# Table of volume per atom and density for crystals of space group P3m1

The values of volume per atom and density in this table are calculated, not measured. They come from PBE+D3(BJ) runs in VASP 6.6.1 for 7 crystals of space group P3m1. Unlike the other columns, the mean atomic mass follows directly from the formula.

```
crystal     volume per atom (Å³)  mean atomic mass (u)  density (g/cm³)
WSnTeS3                     21.1                  87.7            6.899
WMoTeS3                     18.9                  83.9            7.393
Ta2SeS3                     19.1                  89.5            7.784
AlTlAsP                     24.9                  84.3            5.634
Al3B5Sb8                    20.5                  69.3            5.612
Ge2Sn2SeS7                  21.3                  57.2            4.466
AlGa2B3Sb6                  20.5                  77.5            6.259
```

The highest density here is 7.784 g/cm³, for Ta2SeS3. The lowest is 4.466 g/cm³, for Ge2Sn2SeS7. A higher mean atomic mass usually goes with a higher density here. This is a tendency, not a strict rule.

WSnTeS3 has a higher mean atomic mass than WMoTeS3, at 87.7 u against 83.9 u. Yet its density is lower, at 6.899 g/cm³ against 7.393 g/cm³. WSnTeS3 is the less dense of the two, even with heavier atoms. Its volume per atom is 21.1 Å³, while that of WMoTeS3 is 18.9 Å³. As density is mean atomic mass divided by volume per atom, the volume difference decides it. A similar mean atomic mass does not mean a similar density. WMoTeS3 has 83.9 u and 7.393 g/cm³, while AlTlAsP has 84.3 u and 5.634 g/cm³.